# Computed minimum direct gap, ionisation energy and electron affinity of films with (110) faces

The table below lists 16 films with (110) faces with their minimum direct gap, ionisation energy and electron affinity. All of these values come from PBE+D3(BJ) calculations run in VASP. The geometry of each crystal comes from an earlier relaxation with PBE.

| crystal | crystal structure | film | minimum direct gap (eV) | ionisation energy (eV) | electron affinity (eV) |
|---|---|---|---|---|---|
| GaAs(110) | zinc blende | 14.2 Å | 0.73 | 4.9 | 4.17 |
| HgSe(110) | zinc blende | 11.1 Å | 0.31 | 5.3 | 5.00 |
| LiBiI4(110) | Imma | 12.5 Å | 1.95 | 6.2 | 4.29 |
| CdSe(110) | zinc blende | 13.1 Å | 1.12 | 5.7 | 4.57 |
| LaSO(110) | Cmce | 8.2 Å | 2.05 | 3.8 | 1.84 |
| GaSb(110) | zinc blende | 8.8 Å | 0.84 | 4.5 | 4.02 |
| ZnSe2(110) | Pa-3 | 9.0 Å | 0.93 | 5.2 | 4.36 |
| InAs(110) | zinc blende | 10.9 Å | 0.58 | 4.8 | 4.27 |
| SiO2(110) | – | 12 Å, O at the surface | 3.76 | 8.1 | 4.37 |
| AlCuTe2(110) | I-42d | 8.6 Å | 1.28 | 5.0 | 4.03 |
| SnSeS(110) | Imma | 10.8 Å | 0.55 | 5.8 | 5.28 |
| SnSiO4(110) | I4_1/amd | 9.3 Å | 1.73 | 7.9 | 6.14 |
| AlN(110) | zinc blende | 7.8 Å | 2.66 | 5.5 | 3.22 |
| InAgSe2(110) | I-42d | 4.4 Å | 1.94 | 5.9 | 4.05 |
| MgO(110) | rock salt | 16.5 Å | 2.10 | 4.7 | 2.56 |
| Li3As(110) | Fm-3m | 10.8 Å | 0.99 | 4.0 | 3.01 |

Roughly speaking, the crystals that have the larger electron affinity are also the ones with the higher ionisation energy, though there are exceptions. Not every pair fits. For InAs(110) the electron affinity is 4.27 eV and for AlN(110) it is 3.22 eV, so InAs(110) is ahead there. Its ionisation energy, however, is lower: 4.8 eV for InAs(110), 5.5 eV for AlN(110). The ionisation energy spans from 3.8 eV for LaSO(110) up to 8.1 eV for SiO2(110).